Lattice parameter a and density in crystals of space group P3m1 that contain nitrogen, calculated values

For 9 crystals of space group P3m1 that contain nitrogen, the table gives the lattice parameter a and density as calculated with optB86b-vdW using VASP 6.6.1. The column of mean atomic mass is taken from the formula of each crystal.

```
crystal    mean atomic mass (u)  a (Å)  density (g/cm³)
AlBN2                     16.45   2.86             3.29
TiAlCN                    25.22   3.47             3.78
GaAlN2                    31.18   3.16             4.68
B3As2N                    32.71   3.19             4.79
InAlN2                    42.45   3.32             5.39
GaIn2AsN2                 67.05   3.69             6.17
TaAlCN                    58.49   3.23             7.73
NbW2CN2                   83.44   2.92            13.13
TaWMoN3                   83.79   2.89            13.39
```

Of the crystals listed, GaIn2AsN2 has the largest lattice parameter a, at 3.69 Å, and AlBN2 the smallest, at 2.86 Å. The density and the lattice parameter a vary here without a clear connection.